## Crystals that contain nitrogen: Young's modulus and bulk modulus from calculation

For 19 crystals that contain nitrogen, the Young's modulus and bulk modulus were calculated with PET-OMat-S in UPET 0.3.1, and the table gathers the results. The mean atomic mass is not a calculated result. It follows directly from the chemical formula.

```
crystal,structure,mean atomic mass (u),Young's modulus (GPa),bulk modulus (GPa)
Nb3V2N5,Amm2,45.06,535,319
CrMoN2,P3m1,43.99,486,305
ZrHfTiCN2,Amm2,59.60,377,238
ZrHf3N4,C2/m,85.34,342,249
ZrCr3N4,Cmmm,37.91,330,209
Al2GaB3N6,P31m,20.01,328,236
Y3Sc4N7,C2/m,38.90,309,169
Sc2GaInN4,Cmmm,41.31,287,177
Zr3Hf3C2N2,R-3,86.12,261,186
ScAlIn2N4,P2/c,44.70,259,180
AlFe6SbN2,Fm-3m,51.18,215,98
AlGa2In3N6,Cm,49.58,196,142
HfGeN2,C2/m,69.78,178,124
Sc3AlN4,P-43m,27.23,145,147
Zr3VN,Cmcm,67.72,134,121
Mg6Zn2BN,P4/mmm,30.14,84,58
GaIn2As2N,P3m1,77.20,73,63
Ca2Mn2N,P4/mmm,40.81,67,43
Cu2PbPN,P4/mmm,75.85,47,82
```

The highest Young's modulus in the table belongs to Nb3V2N5, at 535 GPa, and the lowest Young's modulus to Cu2PbPN, at 47 GPa. Sorting the table by bulk modulus reveals a broad trend: crystals with a higher bulk modulus mostly have a higher Young's modulus too. One pair that goes against it is Sc3AlN4 and AlFe6SbN2. Although Sc3AlN4 has the higher bulk modulus, 147 GPa compared with 98 GPa, its Young's modulus of 145 GPa is lower than the 215 GPa of AlFe6SbN2. Zr3Hf3C2N2 and Y3Sc4N7 also go against the trend: Zr3Hf3C2N2 has the higher bulk modulus, 186 GPa against 169 GPa, yet its Young's modulus is lower than that of Y3Sc4N7, 261 GPa against 309 GPa.